## Defect formation energy and density of states near the Fermi level for nitrogen interstitials in crystals that contain carbon, as calculated

Calculations with PBE in CP2K give the defect formation energy and density of states near the Fermi level for the 9 nitrogen interstitials in crystals that contain carbon in the table below.

```
crystal	crystal structure	defect	defect formation energy (eV)	DOS within 0.4 eV of the Fermi level (states/eV per atom)
Ta6C2N	P312	N interstitial, cell of 28 atoms	-0.8	0.373
W2C	Pbcn	N interstitial, cell of 25 atoms	1.1	0.506
Zr3CN2	C2/m	N interstitial, cell of 25 atoms	2.6	0.265
ZrNbC2	R-3m	N interstitial, cell of 29 atoms	3.1	0.275
HfC	rock salt	N interstitial, cell of 33 atoms	3.1	0.183
Hf7TiC4N4	Pmm2	N interstitial, cell of 33 atoms	3.2	0.228
ZrTaC2	R-3m	N interstitial, cell of 29 atoms	3.4	0.266
TiTaNbC3	P3m1	N interstitial, cell of 25 atoms	3.7	0.306
TaNbC2	R-3m	N interstitial, cell of 33 atoms	3.7	0.310
```

If we sort the crystals by defect formation energy, their density of states near the Fermi level follows no clear pattern. The density of states near the Fermi level ranges from 0.183 states/eV per atom for the N interstitial in HfC up to 0.506 states/eV per atom for the N interstitial in W2C.

The defects are neutral, and their energies refer to atoms exchanged with the pure elements.